Calculated minimum direct gap, ionisation energy and electron affinity for films with (11-20) faces

What follows are calculated minimum direct gap, ionisation energy and electron affinity for 13 films with (11-20) faces. I did the calculations in GPAW at the HSE06@PBE level. The atomic positions and cells were taken from a prior PBE relaxation.

```
crystal,crystal structure,film,minimum direct gap (eV),ionisation energy (eV),electron affinity (eV)
AlGaO3(11-20),R3c,4.9 Å,3.5,8.13,4.6
MgZnO2(11-20),P3m1,8.2 Å,3.8,7.23,3.4
ZnCdO2(11-20),P3m1,6.9 Å,2.2,7.13,4.9
Zn2SeS(11-20),P3m1,5.9 Å,3.5,6.80,3.3
LiAlS2(11-20),R3m,9.5 Å,3.4,6.67,3.5
Al2AsP(11-20),P3m1,4.0 Å,3.0,6.28,3.4
B2PN(11-20),P3m1,4.3 Å,1.6,5.91,4.9
Al2CO(11-20),P-6m2,10.4 Å,3.4,5.88,2.6
AlGaIn2P4(11-20),P3m1,10.1 Å,2.2,5.80,3.6
GaAs(11-20),wurtzite,6.1 Å,2.0,5.69,4.2
AgSbTeSe(11-20),P3m1,4.2 Å,2.4,5.54,3.2
GaInAsP(11-20),R3m,12.4 Å,1.5,5.43,3.9
SiGe(11-20),R3m,"9.9 Å, H-capped",1.6,4.89,3.3
```

There is a loose tendency for crystals with a larger minimum direct gap to have a higher ionisation energy too. An exception I noticed is Al2CO(11-20): its minimum direct gap of 3.4 eV is above the 2.2 eV of ZnCdO2(11-20), but its ionisation energy, 5.88 eV, is lower than the 7.13 eV I get for ZnCdO2(11-20). The minimum direct gap ranges from 1.5 eV for GaInAsP(11-20) up to 3.8 eV for MgZnO2(11-20). If I take only the 4 crystals that contain oxygen, the minimum direct gap averages 3.2 eV. The others average 2.4 eV.